## Electron affinity and band gap of films with (110) faces, calculated values

The following table gives the electron affinity and band gap for 13 films with (110) faces. These values come from r2SCAN+D3(BJ) calculations carried out in VASP 6.6.1. Structural relaxation had been carried out with r2SCAN before the present calculations.

```
crystal	crystal structure	film	electron affinity (eV)	band gap (eV)
Na3BrCl2(110)	I4/mmm	5.7 Å	1.347	5.65
CsKF2(110)	P4/mmm	8.6 Å	0.349	5.18
Li2SiO3(110)	Cmc2_1	14.0 Å	1.035	5.00
NaH(110)	rock salt	11.9 Å	0.913	3.39
AlN(110)	zinc blende	15.5 Å	2.538	3.30
CsTlICl(110)	P4mm	3.4 Å	1.835	3.28
BaO2(110)	I4/mmm	16.0 Å	0.621	2.72
CuCl(110)	zinc blende	3.8 Å	3.023	1.77
AlAs(110)	zinc blende	14.1 Å	4.391	1.22
InAs(110)	zinc blende	8.6 Å	3.992	1.15
SnSeS(110)	Imma	10.6 Å	5.195	0.85
Mg2Si(110)	antifluorite	9.0 Å	3.223	0.75
Na3Sb(110)	Fm-3m	10.7 Å	2.682	0.68
```

Of the crystals in the table, SnSeS(110) has the largest electron affinity (5.195 eV) and CsKF2(110) the smallest electron affinity (0.349 eV). Where the electron affinity is larger, the band gap is usually smaller. Compared with Na3Sb(110), AlAs(110) has a larger electron affinity (4.391 eV against 2.682 eV) but a larger band gap (1.22 eV against 0.68 eV), contrary to the trend. A further exception involves Na3BrCl2(110) and BaO2(110): Na3BrCl2(110) has the larger electron affinity (1.347 eV against 0.621 eV for BaO2(110)), while its band gap (5.65 eV) is larger than that of BaO2(110) (2.72 eV).